Calculated distance to the site's neighbours and maximum atomic spin moment of point defects in crystals that contain fluorine

For 14 point defects in crystals that contain fluorine, VASP calculations at the PBEsol level give the distance to the site's neighbours and maximum atomic spin moment shown below.

```
crystal	crystal structure	defect	mean distance to neighbours (Å)	max. spin moment of an atom (μB)
BaClF	P4/nmm	Se-doped, cell of 24 atoms	3.28	0.484
Tl2SiF6	Fm-3m	Pb-doped, cell of 36 atoms	2.99	0.311
Cs2PtF6	P-3m1	25% Sr	2.97	0.651
PbF2	R-3m	S-doped, −3% biaxial strain in the (111) plane, cell of 24 atoms	2.93	0.324
Mg3Br4F2	I4/mmm	Se-doped, cell of 36 atoms	2.68	0.464
NaAgF2	Pm	16.7% O	2.32	0.447
CaPdF6	R-3	La-doped, cell of 32 atoms	2.32	0.205
LiF	rock salt	S-doped, cell of 32 atoms	2.27	0.476
LuYF6	P2/m	Zr-doped, cell of 32 atoms	2.22	0.735
Rb2MnF4	I4/mmm	Cu-doped, cell of 28 atoms	2.14	4.479
Cs2NaYF6	Fm-3m	Zr-doped, cell of 40 atoms	2.12	0.721
MgF2	Pa-3	12.5% Cu	2.04	0.752
YScF6	Fm-3m	Ti-doped, cell of 32 atoms	1.99	0.856
KNaVF6	F-43m	Fe-doped, cell of 36 atoms	1.94	4.142
```

A larger maximum atomic spin moment tends to go with a smaller distance to the site's neighbours. Against this tendency, the maximum atomic spin moment of Se-doped BaClF exceeds that of La-doped CaPdF6 (0.484 μB against 0.205 μB), while its distance to the site's neighbours is larger: 3.28 Å against 2.32 Å. Another exception: Cs2PtF6 with 25% Sr has a larger maximum atomic spin moment than NaAgF2 with 16.7% O (0.651 μB against 0.447 μB) and still a larger distance to the site's neighbours (2.97 Å against 2.32 Å). For Se-doped BaClF and S-doped LiF, maximum atomic spin moment is nearly equal (0.484 μB against 0.476 μB), while distance to the site's neighbours differs clearly (3.28 Å against 2.27 Å).